**Record of maximum zone-centre phonon frequency without LO shift and basal-plane thermal expansion coefficient at 300 K for crystals of two elements**

Below: maximum zone-centre phonon frequency without LO shift and basal-plane thermal expansion coefficient at 300 K for 7 crystals of two elements, as calculated with PET-OMAD-S in UPET.

| crystal | structure | max. phonon at Γ, no LO shift (cm⁻¹) | basal-plane thermal expansion coefficient at 300 K (×10⁻⁶/K) |
|---|---|---|---|
| PdS | P4_2/mmc | 412.34 | 15.3 |
| MoSi2 | I4/mmm | 411.46 | 7.3 |
| Al5Mo | P6_322 | 392.33 | 10.6 |
| Mg3As2 | P-3m1 | 283.46 | 17.0 |
| PtRu2 | CdI2 type | 261.53 | 8.2 |
| WMo | P4/nmm | 232.63 | 5.2 |
| TaAs2 | I4/mmm | 220.70 | 10.7 |

The maximum zone-centre phonon frequency without LO shift ranged from 220.70 cm⁻¹ for TaAs2 up to 412.34 cm⁻¹ for PdS. The maximum zone-centre phonon frequency without LO shift and the basal-plane thermal expansion coefficient at 300 K did not follow each other in any clear way here. Similar maximum zone-centre phonon frequency without LO shift did not mean similar basal-plane thermal expansion coefficient at 300 K here. For PdS and MoSi2 the maximum zone-centre phonon frequency without LO shift was 412.34 cm⁻¹ and 411.46 cm⁻¹, while the basal-plane thermal expansion coefficient at 300 K was 15.3 ×10⁻⁶/K and 7.3 ×10⁻⁶/K.